The table lists the change in volume per atom and maximum gap near the Fermi level of 10 point defects in crystals that contain chlorine, all calculated with rev-vdW-DF2 in VASP.

```
crystal,crystal structure,defect,change in volume (%),max. gap near the Fermi level (eV)
CdCl2,R-3m,"Mg-doped, cell of 36 atoms",-0.833,3.33
AlClO,Pmmn,"F-doped, cell of 24 atoms",3.046,3.01
SnCl2,Pnma,"Br-doped, cell of 24 atoms",0.768,2.99
MgZnCl4,P-4m2,"Au-doped, cell of 24 atoms",-0.381,2.56
CrCl3,R-3,"Pt-doped, cell of 32 atoms",0.732,1.11
AgBiSCl2,Cmcm,"Ge-doped, cell of 30 atoms",-1.955,1.09
ReNCl4,I4,"Mo-doped, cell of 24 atoms",-0.611,0.73
BiSCl,Pnma,25% Sb,6.091,0.68
Ag2ReCl6,R-3,25% Cd,0.298,0.37
CrAlCl2O2,Pmm2,"Mn-doped, cell of 24 atoms",0.394,0.29
```

No crystal in the table exceeds the change in volume per atom of BiSCl with 25% Sb, and none falls below that of Ge-doped AgBiSCl2. Across the table, the change in volume per atom and the maximum gap near the Fermi level vary without a clear connection.